## Results for crystals that contain indium: minimum direct gap and effective electron mass

Listed in the table are the minimum direct gap and effective electron mass of 6 crystals that contain indium, computed with LDA using the Elk code. The structures themselves come from an earlier relaxation with r2SCAN, not from the method used for the properties. The mean atomic mass, by contrast, is not a result of the calculations. It can be found from the formula.

| crystal | minimum direct gap (eV) | mean atomic mass (u) | electron mass (mₑ) |
|---|---|---|---|
| TaInPt (half-Heusler) | 0.9 | 163.6 | 0.197 |
| NbInPt (half-Heusler) | 0.5 | 134.3 | 0.117 |
| MgZrInIr (F-43m) | 1.2 | 105.6 | 1.034 |
| KInBr2 (P-3m1) | 2.5 | 78.4 | 0.366 |
| InF (rock salt) | 0.8 | 66.9 | 0.169 |
| Al3InN4 (Pm-3m) | 3.2 | 31.5 | 0.352 |

MgZrInIr stands out with the largest effective electron mass in the table (1.034 mₑ), while the smallest effective electron mass belongs to NbInPt (0.117 mₑ). The effective electron mass follows the minimum direct gap fairly well here. In most pairs of crystals, the one with the larger minimum direct gap also has the larger effective electron mass. Al3InN4 and MgZrInIr are an example that does not fit. Although the minimum direct gap of Al3InN4 is larger (3.2 eV, versus 1.2 eV for MgZrInIr), its effective electron mass is smaller (0.352 mₑ, versus 1.034 mₑ).